## Computed band gap, ionisation energy and electron affinity across films with (001) faces

This page gives calculated band gap, ionisation energy and electron affinity for 8 films with (001) faces. The calculations were done in CP2K 2026.2 at the PBE level. Before these calculations, all structures were relaxed with LDA.

| crystal | crystal structure | film | band gap (eV) | ionisation energy (eV) | electron affinity (eV) |
|---|---|---|---|---|---|
| Na4Br2O(001) | I4/mmm | 7.3 Å | 2.226 | 4.263 | 2.0 |
| TiO2(001) | I4_1/amd | 7.1 Å | 1.624 | 6.144 | 4.5 |
| AgTcO4(001) | I4_1/a | 11.1 Å | 1.130 | 6.845 | 5.7 |
| PdAs2(001) | Pa-3 | 6.0 Å | 0.155 | 4.675 | 4.5 |
| MgTi2O5(001) | Cmcm | 4.9 Å | 2.782 | 5.949 | 3.2 |
| AlGaInN3(001) | P2_1 | 14.6 Å | 1.752 | 6.044 | 4.3 |
| SiO2(001) | P4_12_12 | 5.2 Å | 3.421 | 7.669 | 4.2 |
| RuP4(001) | P-1 | 18.5 Å | 0.429 | 5.137 | 4.7 |

Of all crystals in the table, AgTcO4(001) has the largest electron affinity (5.7 eV) and Na4Br2O(001) the smallest electron affinity (2.0 eV). There is a rough trend that the band gap is smaller where the electron affinity is larger.

The trend breaks for AgTcO4(001) and PdAs2(001). AgTcO4(001) has an electron affinity of 5.7 eV and PdAs2(001) one of 4.5 eV, yet the band gap is 1.130 eV for AgTcO4(001) and 0.155 eV for PdAs2(001), so larger for AgTcO4(001). SiO2(001) and Na4Br2O(001) also go against the trend: the electron affinity of SiO2(001) is larger (4.2 eV against 2.0 eV), yet its band gap is larger (3.421 eV against 2.226 eV).